Here are 8 films with (100) faces, each with its density of states near the Fermi level, surface energy, work function and mean nearest-neighbour distance as calculated by r2SCAN+SOC. The calculations were run in the unnamed code.

\begin{tabular}{lrrrrrr}
\hline
crystal & crystal structure & film & DOS within 0.2 eV of the Fermi level (states/eV per atom) & surface energy (J/m²) & work function (eV) & mean nearest-neighbour distance (Å) \\
\hline
ZnGaCuIr(100) & I-4m2 & 9.5 Å & 0.33 & 1.608 & 4.53 & 2.54 \\
YCu2Si2(100) & I4/mmm & 7.9 Å & 0.38 & 1.777 & 4.18 & 2.46 \\
BaAg2Ge2(100) & I4/mmm & 9.1 Å & 0.42 & 0.824 & 3.61 & 2.73 \\
Hf2In5(100) & P4/mbm & 5.1 Å & 0.65 & 1.055 & 4.27 & 3.03 \\
Zr2TaGe2(100) & P4/mbm & 10.4 Å & 0.75 & 2.457 & 3.79 & 2.68 \\
LaMg2Zn2(100) & I4/mmm & 6.5 Å & 0.76 & 0.998 & 3.30 & 2.74 \\
Ta4W(100) & I4/m & 10.9 Å & 0.99 & 3.137 & 4.06 & 2.74 \\
YScSb(100) & P4/nmm & 8.6 Å & 1.14 & 1.233 & 3.52 & 3.05 \\
\hline
\end{tabular}

As a rule of thumb, the work function runs against the density of states near the Fermi level here. A crystal whose density of states near the Fermi level is higher mostly has a work function that is smaller. Compare Ta4W(100) and BaAg2Ge2(100): the density of states near the Fermi level is higher for Ta4W(100) (0.99 states/eV per atom, against 0.42 states/eV per atom), while the work function is larger (4.06 eV, against 3.61 eV). Of all the crystals in the table, ZnGaCuIr(100) has the largest work function, at 4.53 eV, and LaMg2Zn2(100) has the smallest, at 3.30 eV.